**Results for crystals that contain tungsten (density and volume per atom)**

What follows are calculated density and volume per atom for 10 crystals that contain tungsten. I did the calculations in the unnamed plane-wave code at the LDA level. Keep in mind that the mean atomic mass is not a computed result. It is fixed by the composition.

```
crystal    structure  density (g/cm³)  mean atomic mass (u)  volume per atom (Å³)
WP              Pnma             12.7                   107                  14.1
AlWB            Cmcm             10.9                    74                  11.2
WS2            I-4m2              8.7                    83                  15.8
WS3        ReO3 type              4.8                    70                  24.5
W3N4           Pm-3m             14.1                    87                  10.3
WB2           P6/mmm             13.3                    68                   8.5
WP       zinc blende              9.4                   107                  19.1
WSi2          P6_222             10.1                    80                  13.1
WP2           Cmc2_1              9.5                    82                  14.3
WSi        CsCl type             12.9                   106                  13.7
```

- There is a loose tendency for crystals with a larger volume per atom to have a lower density.
- An exception I noticed is WP (Pnma): its volume per atom of 14.1 Å³ is above the 13.1 Å³ of WSi2, but its density, 12.7 g/cm³, is higher than the 10.1 g/cm³ I get for WSi2.
- The reason WP (Pnma) comes out denser than WSi2, despite the larger volume per atom, is the mean atomic mass. It is 107 u for WP (Pnma) and 80 u for WSi2.
- Of all the crystals here, WS3 has the largest volume per atom, 24.5 Å³, and WB2 the smallest volume per atom, 8.5 Å³.

LDA usually gives volumes slightly smaller than measured, and so densities slightly too high.